The band gap and surface energy of 8 films with (11-20) faces that contain hydrogen were calculated with r2SCAN, using VASP, and are collected in the table.

| crystal | crystal structure | film | band gap (eV) | surface energy (J/m²) |
|---|---|---|---|---|
| ThPd2H2(11-20) | P6/mmm | 9.2 Å | 0.000 | 1.1 |
| SrAlSnH(11-20) | P3m1 | 6.7 Å | 0.250 | 0.8 |
| CaGaGeH(11-20) | P3m1 | 10.4 Å | 0.665 | 0.9 |
| SrGaSiH(11-20) | P3m1 | 4.2 Å | 0.810 | 0.9 |
| AgHF2(11-20) | R-3m | 9.2 Å | 2.217 | 0.3 |
| YH2Cl(11-20) | P6/mmm | 3.8 Å | 3.253 | 0.5 |
| CdHClO(11-20) | P6_3mc | 5.5 Å | 3.465 | 0.5 |
| Li2HCl(11-20) | R-3m | 5.0 Å | 4.010 | 0.4 |

There is a general tendency for the band gap to decrease as the surface energy increases. CdHClO(11-20) and AgHF2(11-20) go against this: CdHClO(11-20) has the higher surface energy (0.5 J/m² against 0.3 J/m²), yet its band gap is larger (3.465 eV against 2.217 eV). Crystals that contain chlorine (3 of them) have an average band gap of 3.576 eV, and the others one of 0.788 eV. The largest band gap belongs to Li2HCl(11-20) (4.010 eV) and the smallest to ThPd2H2(11-20) (0.000 eV).